# Estimated Vickers hardness, Poisson's ratio, transverse speed of sound and bulk modulus calculated for elemental crystals

We consider 7 elemental crystals. Their estimated Vickers hardness, Poisson's ratio, transverse speed of sound and bulk modulus were calculated at the GFN1-xTB level with tblite and are listed in the table.

| crystal | estimated Vickers hardness (GPa) | Poisson's ratio | transverse speed of sound (km/s) | bulk modulus (GPa) |
|---|---|---|---|---|
| Ge (I4/mmm) | 4.0 | 0.320 | 2.377 | 65.2 |
| Ge (Cmcm) | 3.9 | 0.315 | 2.354 | 61.1 |
| Ge (Ia-3) | 5.1 | 0.273 | 2.511 | 63.0 |
| Ge (R-3) | 5.1 | 0.261 | 2.513 | 59.8 |
| Ge (P4_32_12) | 5.8 | 0.233 | 2.667 | 59.1 |
| C (I4/mmm) | 64.9 | 0.162 | 11.235 | 493.1 |
| C (diamond) | 76.8 | 0.137 | 11.910 | 530.1 |

The values of the estimated Vickers hardness span a range between Ge (Cmcm), at 3.9 GPa, and C (diamond), at 76.8 GPa. The estimated Vickers hardness and the transverse speed of sound broadly rise together: a higher estimated Vickers hardness usually goes with a higher transverse speed of sound.